Crystals of space group P-3m1: formation energy, density and volume per atom from calculation

For 8 crystals of space group P-3m1, the formation energy, density and volume per atom were computed with PBE in GPAW, and the results appear in the table. No calculation was needed for the mean atomic mass, which followed from each formula.

| crystal | formation energy (eV/atom) | density (g/cm³) | volume per atom (Å³) | mean atomic mass (u) |
|---|---|---|---|---|
| In3CuAu2 | -0.1696 | 10.2 | 21.848 | 133.7 |
| NiAuSb2 | -0.1675 | 9.9 | 20.907 | 124.8 |
| CrMo2 | 0.4113 | 9.1 | 14.836 | 81.3 |
| TaNb2P3 | -0.5850 | 7.8 | 16.281 | 76.6 |
| Zr2As2S | -0.8640 | 5.0 | 24.056 | 72.9 |
| Mg2Cu4SiSn | -0.0487 | 5.9 | 15.751 | 56.2 |
| Co2PdSi6 | -0.3751 | 5.2 | 13.970 | 43.6 |
| Al2GaH9 | 0.1228 | 1.8 | 10.395 | 11.1 |

Crystals with a higher mean atomic mass mostly had a higher density as well. Not every pair followed this tendency. Zr2As2S had the higher mean atomic mass (72.9 u against 56.2 u for Mg2Cu4SiSn), yet its density was lower: 5.0 g/cm³ against 5.9 g/cm³. Although the atoms of Zr2As2S were heavier, it was the less dense of the two. They occupied 24.056 Å³ each, compared with 15.751 Å³ in Mg2Cu4SiSn, and density is mean atomic mass over volume per atom.